Results: lattice parameter a, formation energy and density of crystals of space group Pm-3n

In the table, 9 crystals of space group Pm-3n are listed together with their lattice parameter a, formation energy and density, obtained from MACE-MPA-0 calculations performed in MACE.

| crystal | a (Å) | formation energy (eV/atom) | density (g/cm³) |
|---|---|---|---|
| V3Ga | 4.78 | -0.190 | 6.76 |
| AlMo3 | 4.97 | -0.245 | 8.53 |
| TiMo3 | 5.02 | 0.034 | 8.79 |
| GaMo3 | 4.97 | -0.172 | 9.66 |
| TaNb3 | 5.31 | 0.024 | 10.22 |
| Nb3Ir | 5.18 | -0.423 | 11.26 |
| Hf3Pt | 5.40 | -0.517 | 15.41 |
| Ta3Pd | 5.15 | -0.155 | 15.82 |
| ReW3 | 4.99 | 0.016 | 19.67 |

- Of the crystals listed, TiMo3 has the highest formation energy, 0.034 eV/atom, and Hf3Pt has the lowest formation energy, -0.517 eV/atom.
- No tendency linking the lattice parameter a to the formation energy could be identified from these data.
- A comparison of AlMo3 and ReW3 shows that a similar lattice parameter a (4.97 Å, 4.99 Å) does not imply a similar formation energy (-0.245 eV/atom, 0.016 eV/atom).